Crystals that contain cadmium: calculated mean nearest-neighbour distance and formation energy

Calculations with SevenNet-0 in SevenNet 0.13.0 provided the mean nearest-neighbour distance and formation energy of 10 crystals that contain cadmium, which are listed in the table below. The mean atomic mass in the table is not a calculated result but follows directly from the chemical formula. The calculations say nothing about whether these crystals can all be made. Some of them exist only on paper.

| crystal | structure | mean nearest-neighbour distance (Å) | mean atomic mass (u) | formation energy (eV/atom) |
|---|---|---|---|---|
| Lu4CdPd | F-43m | 2.96 | 153 | -0.48 |
| CdSnTeSe | Cm | 2.86 | 109 | -0.40 |
| Cd3HgS4 | P3m1 | 2.58 | 83 | -0.51 |
| Mg5CdSb4 | P-42m | 2.87 | 72 | -0.23 |
| CdPbF4 | R-3m | 2.40 | 66 | -2.24 |
| CdNi3N | Pm-3m | 2.08 | 60 | -0.07 |
| Zn4CdS5 | R3m | 2.37 | 53 | -0.76 |
| ZnCdSn2O6 | R3 | 2.09 | 51 | -1.50 |
| Mg3CdO4 | C2/m | 2.13 | 31 | -2.25 |
| ZnAl4CdO8 | Cm | 1.92 | 30 | -2.40 |

For most pairs of crystals, the one with the higher mean atomic mass also has the higher formation energy. One counterexample is Lu4CdPd, whose mean atomic mass of 153 u is higher than that of CdNi3N (60 u). Its formation energy of -0.48 eV/atom is nevertheless lower than the -0.07 eV/atom found for CdNi3N. The highest formation energy in the table belongs to CdNi3N (-0.07 eV/atom), the lowest to ZnAl4CdO8 (-2.40 eV/atom). Averaged over the 3 crystals that contain oxygen, the formation energy is -2.05 eV/atom. For the remaining crystals the mean is -0.67 eV/atom.